Crystals of four elements: calculated formation energy, mean nearest-neighbour distance and density of states near the Fermi level

For 6 crystals of four elements, the formation energy, mean nearest-neighbour distance and density of states near the Fermi level were calculated with PBEsol in VASP 6.6.1. The results are given in the following table.

| crystal | structure | formation energy (eV/atom) | mean nearest-neighbour distance (Å) | DOS within 0.2 eV of the Fermi level (states/eV per atom) |
|---|---|---|---|---|
| IrRuGePb | P4mm | 0.1638 | 2.6707 | 0.586 |
| Zr2TiNbN4 | Cmmm | -1.7369 | 2.1941 | 0.410 |
| SrVInO4 | I4mm | -2.2140 | 2.0676 | 0.266 |
| YbZrS2F2 | P4mm | -2.7669 | 2.4203 | 0.069 |
| Ti4AlSnC2 | P-6m2 | -0.7908 | 2.3049 | 0.351 |
| ZrTaVN3 | P-6 | -1.3095 | 2.0962 | 0.386 |

In general, crystals with a higher density of states near the Fermi level also have a higher formation energy, although the relation is not strict. The tendency is not followed by Zr2TiNbN4 and Ti4AlSnC2. Here Zr2TiNbN4 has the higher density of states near the Fermi level, 0.410 states/eV per atom compared with 0.351 states/eV per atom, while its formation energy of -1.7369 eV/atom is lower than the value of -0.7908 eV/atom for Ti4AlSnC2.